**Sheets that contain tellurium compared by minimum direct gap and ionisation energy**

The table lists minimum direct gap and ionisation energy for 8 sheets that contain tellurium. All values were calculated with HSEsol in VASP 6.6.1. Before these calculations, each structure was relaxed with rev-vdW-DF2.

| crystal | form | minimum direct gap (eV) | ionisation energy (eV) |
|---|---|---|---|
| WTe2 | 2 layers | 1.533 | 5.061 |
| GeSnSb4Te8 | 2 layers | 0.562 | 4.820 |
| SnSb2Te4 | 2 layers | 0.522 | 4.959 |
| GeBi2Te4 | single layer | 1.414 | 5.595 |
| Mo2Te3Se | 2 layers | 1.547 | 5.006 |
| SnTe | 3 layers | 0.237 | 4.351 |
| MoTe2 | turned 180°, Te over Te | 1.654 | 5.304 |
| PbSb2Te4 | parallel, Te over Te | 0.991 | 5.247 |

Sort the rows by ionisation energy, and the minimum direct gap mostly rises along with it. One exception is GeBi2Te4. Its ionisation energy is higher than that of Mo2Te3Se, 5.595 eV against 5.006 eV. Yet its minimum direct gap is smaller, 1.414 eV against 1.547 eV. SnSb2Te4 and Mo2Te3Se have nearly the same ionisation energy, 4.959 eV and 5.006 eV. Their minimum direct gap differs clearly, 0.522 eV against 1.547 eV. The mean ionisation energy is 4.710 eV for the 3 crystals that contain tin, and 5.243 eV for the rest. GeBi2Te4 has the highest ionisation energy in the table, 5.595 eV. SnTe has the lowest ionisation energy, 4.351 eV.